**Computed bulk modulus and formation energy for crystals of space group Fmm2**

For 13 crystals of space group Fmm2, the bulk modulus and formation energy were computed with MACE-MPA-0 using MACE 0.3.16, and the results are given in the table. Whether every one of these crystals can actually be made is not settled by such calculations. Some are known only on paper.

| crystal | bulk modulus (GPa) | formation energy (eV/atom) |
|---|---|---|
| SiSnS4 | 16 | −0.43 |
| Si2Ge3Sn2C | 60 | 0.23 |
| Si2GePb2C3 | 110 | 0.60 |
| Si2GeSn2C3 | 139 | 0.39 |
| TaNbV2Ni12 | 208 | −0.27 |
| Mo3Si4Ge2 | 213 | −0.37 |
| NbVWSi6 | 225 | −0.41 |
| WSiGe | 227 | −0.13 |
| Mo10Si3Ge3 | 240 | −0.28 |
| FeCoNi2B2 | 243 | −0.26 |
| W5Si9Ge | 298 | −0.32 |
| NbWMo3 | 302 | −0.05 |
| Ti2W2C3N | 331 | −0.37 |

Knowing the formation energy of a crystal in this table gives little indication of its bulk modulus. Among these crystals, Si2GePb2C3 shows the highest formation energy (0.60 eV/atom), while SiSnS4 shows the lowest (−0.43 eV/atom). For the 4 crystals that contain carbon, the mean formation energy comes to 0.21 eV/atom, whereas the other crystals average −0.28 eV/atom.